Distance to the site's neighbours and change in volume per atom of point defects in crystals that contain phosphorus

In this table, 16 point defects in crystals that contain phosphorus appear with their distance to the site's neighbours and change in volume per atom. None of the numbers were measured. All were calculated with PBE in VASP.

| crystal | crystal structure | defect | mean distance to neighbours (Å) | change in volume (%) |
|---|---|---|---|---|
| MgSiP2 | I-42d | 25% In | 2.54 | 5.230 |
| CoP3 | Im-3 | 4.17% Te | 2.45 | 2.705 |
| Li2ZnCdP2 | R3m | 14.3% Bi | 3.00 | 2.509 |
| TaNbP2 | Imm2 | 16.7% Ge | 2.62 | 2.095 |
| GaInSbP | Pmm2 | 25% Te | 2.85 | 1.876 |
| B2PN | P-4m2 | Se-doped, cell of 32 atoms | 2.01 | 1.435 |
| Zn3Sn2PbP6 | P-4m2 | S-doped, cell of 24 atoms | 2.56 | 1.256 |
| GaInAsP | C222 | 25% Ge, −2.4% biaxial strain in the (110) plane | 2.59 | 0.999 |
| SnP | P-3m1 | Bi-doped, cell of 36 atoms | 2.77 | 0.795 |
| K2Pb2SbP | P3m1 | Si-doped, cell of 24 atoms | 2.83 | 0.571 |
| Al8Sb3As3P2 | P3m1 | 16.7% Ge | 2.53 | 0.126 |
| NaMnP | P4/nmm | 25% S | 2.31 | 0.054 |
| Al6SbAs2P3 | P3m1 | 12.5% Si | 2.40 | -0.137 |
| AlInAsP | Pmm2 | 25% S | 2.58 | -0.193 |
| In4Sb3P | P-43m | Zn-doped, cell of 32 atoms | 2.63 | -1.696 |
| InAgPCl | Cm | 11.1% Mg, +4.5% biaxial strain in the (10-10) plane | 2.53 | -2.156 |

No clear connection between distance to the site's neighbours and change in volume per atom can be seen in these data.